Point defects in crystals that contain silicon: maximum gap near the Fermi level, defect formation energy and maximum shift of a host atom

The table below lists maximum gap near the Fermi level, defect formation energy and maximum shift of a host atom for 10 point defects in crystals that contain silicon, all calculated with PBE in GPAW 26.7.0.

```
crystal    crystal structure                                               defect  max. gap near the Fermi level (eV)  defect formation energy (eV)  max. shift of a host atom (Å)
SiGeO4                C222_1                         Si vacancy, cell of 23 atoms                                 2.2                          14.4                           0.54
Si3Ge2Sn                Imm2                  Si-on-Sn antisite, cell of 30 atoms                                 0.3                          -0.3                           0.18
SiGeS4                   I-4                    Si interstitial, cell of 31 atoms                                 1.1                           1.9                           1.85
SiGe                      Cm    Si-on-Ge antisite (site 1 of 5), cell of 30 atoms                                 0.7                          -0.1                           0.05
Si3Ge2                   R3m                    Li interstitial, cell of 41 atoms                                 0.5                           0.3                           0.10
Si2Ge                   Imm2                  Si-on-Ge antisite, cell of 30 atoms                                 0.7                          -0.1                           0.04
Si3Ge                    R3m                  Si-on-Ge antisite, cell of 28 atoms                                 0.6                           0.0                           0.04
SiGeSnN4                  Pm    Sn-on-Ge antisite (site 1 of 2), cell of 28 atoms                                 1.4                           1.2                           0.23
SiGe2SnO8               Cmm2  O vacancy (next to 2 Ge and 1 Sn), cell of 23 atoms                                 1.4                           4.0                           0.29
Si13Ge3                   Cm                     H interstitial, cell of 33 atoms                                 0.4                           1.5                           0.45
```

There is a tendency for maximum shift of a host atom and defect formation energy to rise together: where the maximum shift of a host atom is larger, the defect formation energy is usually higher too. Not every crystal follows the trend. For the Si-on-Sn antisite in Si3Ge2Sn the maximum shift of a host atom is 0.18 Å, larger than the 0.04 Å of the Si-on-Ge antisite in Si3Ge, and still its defect formation energy (-0.3 eV) is lower than that of the Si-on-Ge antisite in Si3Ge (0.0 eV).